# Crystals of space group C2/m, computed formation energy and mean nearest-neighbour distance

Calculated values of formation energy and mean nearest-neighbour distance for 14 crystals of space group C2/m follow. Method: PBE+D3(BJ). Program: GPAW. Mean atomic mass is taken from the formula, not from the calculations.

```
crystal,formation energy (eV/atom),mean nearest-neighbour distance (Å),mean atomic mass (u)
NiPtO4,-0.53,1.93,53.0
ReMoS4,-0.73,2.38,68.4
NbSbCl8,-1.02,2.41,49.8
InAuCl4,-0.77,2.56,75.6
HfSeS,-1.52,2.58,96.5
ZrHfPt2Se8,-0.76,2.58,107.6
Sn3Se2S4,-0.49,2.60,71.4
TlAuCl4,-0.49,2.63,90.5
CdAsTe3,0.02,2.65,114.0
Zr2HfSe6,-1.34,2.67,92.8
InTe,-0.27,2.87,121.2
Bi4Te2Se3S,-0.36,2.92,136.0
Sb4Te5Se,-0.15,3.00,120.4
Bi4Te4SeS,-0.31,3.03,145.7
```

Of all entries, Bi4Te4SeS shows the largest mean nearest-neighbour distance (3.03 Å) and NiPtO4 the smallest mean nearest-neighbour distance (1.93 Å). In most cases, the mean atomic mass is higher where the mean nearest-neighbour distance is larger. TlAuCl4 runs against this: its mean nearest-neighbour distance is larger than that of ZrHfPt2Se8 (2.63 Å against 2.58 Å), yet its mean atomic mass is lower (90.5 u against 107.6 u).

Not all crystals here are known to be makeable. Some exist only as calculated structures.